The table below lists the band gap and electron affinity of 12 films that contain tellurium, all of which were calculated with HSE06@PBE in GPAW. Before these calculations, the crystal structures had been relaxed with PBE.

```
crystal            crystal structure                     film  band gap (eV)  electron affinity (eV)
Mg2CdHgTe4(010)                   Cm                    4.7 Å          2.763                     3.3
BaTe(110)                  rock salt                   17.5 Å          2.022                     2.4
MgZnTe2(11-20)                  P3m1                    6.7 Å          3.075                     3.0
ZnBe3TeSe2S(010)                  Cm                   11.4 Å          2.494                     3.9
Ga2Te3(010)                       Cc                   19.3 Å          1.169                     4.1
MgTe(10-10)                 wurtzite                    8.0 Å          3.241                     3.1
Mg3Te2Se(10-10)               P6_3mc                    3.9 Å          3.404                     2.8
Zn4TeSeS2(010)                    Cm                    4.0 Å          3.550                     3.0
Hg3Te2Se(110)                      –  14 Å, Se at the surface          0.499                     5.0
Ge2SnTe2Se(11-20)               P3m1                    8.4 Å          1.081                     3.9
TeO3(100)                       Pnma                   13.2 Å          1.669                     8.7
Zn2TeS(11-20)                    R3m                    6.2 Å          2.718                     3.4
```

The electron affinity spans a range from 2.4 eV for BaTe(110) up to 8.7 eV for TeO3(100). The band gap and the electron affinity broadly move in opposite directions, so that crystals whose band gap is larger usually have a smaller electron affinity. Not all crystals follow the trend, as MgTe(10-10) and BaTe(110) show. The band gap is larger for MgTe(10-10) (3.241 eV versus 2.022 eV), but the electron affinity of MgTe(10-10), 3.1 eV, is larger than that of BaTe(110), 2.4 eV. In the results for TeO3(100) and Ge2SnTe2Se(11-20), the expected ordering is broken once more, as the electron affinity of TeO3(100), 8.7 eV, is larger than the 3.9 eV of Ge2SnTe2Se(11-20), even though TeO3(100) has the larger band gap, with 1.669 eV compared with 1.081 eV.